The table below lists the bulk modulus, Poisson's ratio and elastic constant C13 of 9 crystals that contain lead. All values were calculated with PBEsol in SIESTA 5.4.2.

| crystal | bulk modulus (GPa) | Poisson's ratio | C13 (GPa) |
|---|---|---|---|
| Pb2TeS (P4/mmm) | 49.46 | 0.26 | 7.8 |
| BaPbP (P-6m2) | 40.45 | 0.39 | 21.4 |
| SrPb2 (CdI2 type) | 35.15 | 0.32 | 25.9 |
| SnPbSO2 (P4/mmm) | 101.30 | 0.26 | 32.4 |
| SiGePb6O2 (P4/mmm) | 59.82 | 0.35 | 34.5 |
| ZnPbS2 (R-3m) | 83.28 | 0.33 | 65.1 |
| PbAs2O6 (P-31m) | 121.15 | 0.30 | 71.8 |
| SrSn2PbO6 (P4/mmm) | 150.63 | 0.25 | 78.1 |
| LaAlPbO4 (I4mm) | 154.31 | 0.30 | 112.6 |

The elastic constant C13 ranges from 7.8 GPa for Pb2TeS to 112.6 GPa for LaAlPbO4. Crystals with a higher bulk modulus mostly have a higher elastic constant C13 as well, though this is a tendency and not a strict rule. The trend does not hold for Pb2TeS and SrPb2. The bulk modulus is 49.46 GPa for Pb2TeS and 35.15 GPa for SrPb2, while the elastic constant C13 is 7.8 GPa and 25.9 GPa respectively, so the elastic constant C13 of Pb2TeS is lower. Averaged over the 5 crystals that contain oxygen, the elastic constant C13 is 65.9 GPa. For the remaining crystals the mean is 30.0 GPa.